The following table contains maximum shift of a host atom, defect formation energy and outward shift of the neighbours for 11 point defects in crystals that contain tellurium. The values were calculated with CP2K 2026.2 at the LDA level.

```
crystal      crystal structure                                                                          defect  max. shift of a host atom (Å)  defect formation energy (eV)  mean outward shift of neighbours (Å)
GeSb2Te3S                  R3m                              Ge-on-Te antisite (next to 6 Sb), cell of 28 atoms                           0.43                           1.2                                 -0.18
ZrTe2                CdI2 type                                                    Zr vacancy, cell of 26 atoms                           0.96                           1.7                                 -0.09
GeBiSbTe4                  R3m                                             Te-on-Ge antisite, cell of 28 atoms                           0.30                           0.9                                  0.28
CdHgTeSe                  Pmm2                                             Te-on-Hg antisite, cell of 32 atoms                           0.48                           1.9                                  0.09
GeSb2Te4                   R3m                                     Te vacancy (next to 3 Sb), cell of 27 atoms                           0.17                           1.6                                 -0.10
Ga2Tl2Te3Se               Fmm2                                      Te vacancy (site 2 of 2), cell of 31 atoms                           0.40                           2.0                                 -0.18
In4TeSe2S                 P3m1                                              S-on-Te antisite, cell of 32 atoms                           0.07                          -0.8                                 -0.07
CdPbTeSe                   R3m            Pb vacancy, +3% biaxial strain in the (0001) plane, cell of 27 atoms                           0.28                           1.6                                  0.16
Ge2TeS                      Pm                                                     S vacancy, cell of 31 atoms                           2.55                           2.1                                 -0.90
GeTe                        Cm  Ge-on-Te antisite, −1.6% biaxial strain in the (10-10) plane, cell of 32 atoms                           0.34                           1.3                                 -0.20
Ge3TeSeS                  P3m1                                              S-on-Te antisite, cell of 24 atoms                           0.18                          -0.5                                 -0.10
```

Crystals with a larger maximum shift of a host atom tend to have a higher defect formation energy as well. This tendency is not followed by the Te-on-Ge antisite in GeBiSbTe4 and the Te vacancy in GeSb2Te4. Although the Te-on-Ge antisite in GeBiSbTe4 has the larger maximum shift of a host atom (0.30 Å against 0.17 Å), its defect formation energy is lower (0.9 eV against 1.6 eV). Of all entries, the defect formation energy is highest for the S vacancy in Ge2TeS (2.1 eV) and lowest for the S-on-Te antisite in In4TeSe2S (-0.8 eV).

The defects are taken as neutral, and their energies refer to atoms exchanged with the pure elements.